Crystals of four elements and their calculated elastic constant C44 and transverse speed of sound

For 14 crystals of four elements, the elastic constant C44 and transverse speed of sound were obtained from SevenNet-l3i5 calculations in SevenNet 0.13.0 and are collected in the following table. The mean atomic mass was obtained from the formula and not from the calculations.

```
crystal               C44 (GPa)  transverse speed of sound (km/s)  mean atomic mass (u)
ZnIn2GeO6 (R-3)            47.8                             2.971                    46
Ca2ZrTiO6 (P4/mmm)         69.1                             4.660                    32
LaTiAl2O6 (P-3m1)         109.1                             3.413                    34
Al4CoNiAg2 (I4mm)          28.7                             1.781                    55
AlGaIn2Sb4 (R3m)           12.4                             1.699                   102
Y2Sc3GaN6 (P3m1)           98.3                             4.349                    39
GaCuSO (P3m1)              20.9                             1.898                    45
YTaCu8Ag2 (R3m)            32.6                             1.957                    83
Mg4TeSeS2 (P3m1)           16.0                             2.479                    46
ScTaSi2O8 (I-4m2)          94.1                             4.330                    34
Ga3InCd2O8 (R-3m)          43.8                             2.799                    48
Zr10AlSi6Sn (P-31m)        39.7                             2.709                    68
Sr2RuPbO6 (P4/mmm)         38.3                             2.871                    58
GaInCu2O5 (P6_3/mmc)       38.8                             2.205                    44
```

Among the crystals considered, LaTiAl2O6 has the highest elastic constant C44, at 109.1 GPa, while the lowest elastic constant C44, 12.4 GPa, is obtained for AlGaIn2Sb4. A higher transverse speed of sound is generally accompanied by a higher elastic constant C44, although the trend is not strict.

Contrary to this tendency, Ca2ZrTiO6 has a higher transverse speed of sound than LaTiAl2O6 (4.660 km/s against 3.413 km/s), while its elastic constant C44 is lower (69.1 GPa against 109.1 GPa). A further exception is found for Mg4TeSeS2 and Al4CoNiAg2. Although the transverse speed of sound of Mg4TeSeS2 is higher (2.479 km/s against 1.781 km/s), its elastic constant C44 is lower (16.0 GPa against 28.7 GPa).